# Results for films that contain tellurium: surface energy and minimum direct gap

The following table holds the surface energy and minimum direct gap of 10 films that contain tellurium. Each value was obtained from a PBE calculation in GPAW.

| crystal | crystal structure | film | surface energy (J/m²) | minimum direct gap (eV) |
|---|---|---|---|---|
| Zn2Cd3TeSe4(010) | Cm | 8.6 Å | 0.2 | 1.5 |
| CdPbTe2(11-20) | R-3m | 9.0 Å | 0.1 | 1.2 |
| GaTlTeSe(100) | P4/mbm | 4.2 Å | 0.2 | 1.1 |
| Cd2HgTe2Se(100) | I-4m2 | 6.9 Å | 0.2 | 1.0 |
| Ga2SiTe(11-20) | P3m1 | 6.2 Å | 0.5 | 0.8 |
| Sc2GeTe2Se2(010) | Imm2 | 8.7 Å | 0.2 | 0.8 |
| SrCdGeTe4(100) | P-42m | 12.6 Å | 0.1 | 0.6 |
| GeSnTeSe(11-20) | R3m | 19.1 Å | 0.3 | 0.5 |
| SnTe(110) | rock salt | 13.6 Å | 0.2 | 0.4 |
| LiGaTe2(11-20) | R3m | 19.8 Å | 0.1 | 0.3 |

In these data, the surface energy and the minimum direct gap appear unrelated. The minimum direct gap ranges from 0.3 eV for LiGaTe2(11-20) to 1.5 eV for Zn2Cd3TeSe4(010).